We calculated the elastic constant C44 and longitudinal speed of sound of 13 crystals of four elements. The method was PET-MAD-S 1.6. The program was UPET 0.3.1. The results are collected in the table below.

| crystal | structure | C44 (GPa) | longitudinal speed of sound (km/s) |
|---|---|---|---|
| Cd2HgTe2S | P3m1 | 11.7 | 3.14 |
| Zn2Cd3HgS6 | P3m1 | 15.7 | 4.14 |
| Zn5CdTe5S | P3m1 | 18.2 | 3.74 |
| AlGa7Sb4As4 | P3m1 | 28.9 | 4.41 |
| Ga4InAs4N | R3m | 35.4 | 4.80 |
| Ca3Ag3AsP2 | P-62m | 44.4 | 4.87 |
| Sr2LuVO6 | P4/mmm | 54.6 | 6.28 |
| AlGa2AsN2 | P3m1 | 57.2 | 6.21 |
| TiNbAl5Cu | P4/mmm | 87.2 | 7.08 |
| TiNbSiC | R3m | 116.5 | 7.47 |
| Y2Sc5InN8 | P4/mmm | 137.1 | 8.23 |
| Hf2TaNbN4 | P3m1 | 169.3 | 6.14 |
| HfTi4NbC6 | P3m1 | 189.6 | 8.40 |

Which crystal has the highest elastic constant C44? The answer is HfTi4NbC6, with 189.6 GPa. The lowest elastic constant C44 is found for Cd2HgTe2S, with 11.7 GPa. A pattern appears when we sort by longitudinal speed of sound. As the longitudinal speed of sound becomes higher, the elastic constant C44 mostly becomes higher. Some crystals may break the pattern. Be careful with this trend. For TiNbAl5Cu, the longitudinal speed of sound is 7.08 km/s and the elastic constant C44 is 87.2 GPa. For Hf2TaNbN4, the longitudinal speed of sound is 6.14 km/s and the elastic constant C44 is 169.3 GPa. Here the higher longitudinal speed of sound comes with an elastic constant C44 that is lower.